Crystals of space group R3 that contain oxygen: minimum direct gaps

The table lists minimum direct gaps for 14 crystals of space group R3 that contain oxygen, calculated with PBE in VASP 6.6.1. All structures used here come from a prior relaxation with PBEsol. Mean atomic masses are listed for reference. They follow from the formula alone.

```
crystal     minimum direct gap (eV)  mean atomic mass (u)
WGe3Pb3O12                    3.699                  64.0
BaCe2SnO6                     1.422                  63.2
InNi2SbO6                     0.363                  45.0
Li2BiSbO6                     1.961                  44.1
HfZn2SiO6                     3.696                  43.3
Li2NbBiO6                     1.698                  41.2
Li2BiAsO6                     1.863                  39.4
Sc3Ga3WO12                    3.403                  37.9
AlGa2InO6                     2.815                  37.7
Sc2GaInO6                     3.942                  37.0
Li2VBiO6                      1.255                  37.0
NaNb2CuO6                     0.875                  36.8
Li2BiPO6                      1.643                  35.0
NaLiNb2O6                     3.166                  31.2
```

For these crystals, the mean atomic mass and the minimum direct gap show no evident connection. The largest minimum direct gap in the table belongs to Sc2GaInO6, at 3.942 eV. At the other end is InNi2SbO6, with 0.363 eV.